## Crystals of space group Pbca: density and lattice parameter a

For 15 crystals of space group Pbca, the density and lattice parameter a given below were calculated at the PET-MAD-S 1.6 level using UPET. The mean atomic mass is not a calculated result but follows directly from the chemical formula.

```
crystal	density (g/cm³)	a (Å)	mean atomic mass (u)
SiO2	4.141	4.6676	20
TiO2	4.122	5.1229	27
GeO2	5.988	4.9695	35
SnO2	6.590	5.4771	50
In2O3	7.367	5.5108	56
WO3	7.003	7.4028	58
ZnAs	6.002	5.6901	70
HfO2	10.071	5.1510	70
CoSbS	7.008	5.8258	71
CdP	5.540	5.8173	72
PdSe2	7.142	6.2763	88
CdAs	6.508	6.0388	94
CdSb	6.636	6.5292	117
ZnBi	8.465	6.4169	137
AuSn2	9.618	6.9308	145
```

A higher mean atomic mass is, for the most part, accompanied by a larger lattice parameter a. CdAs and WO3 run against this tendency. The mean atomic mass of CdAs is higher (94 u against 58 u), yet its lattice parameter a is smaller (6.0388 Å against 7.4028 Å). The 7 crystals that contain oxygen have a mean lattice parameter a of 5.4717 Å, compared with 6.1906 Å for the rest.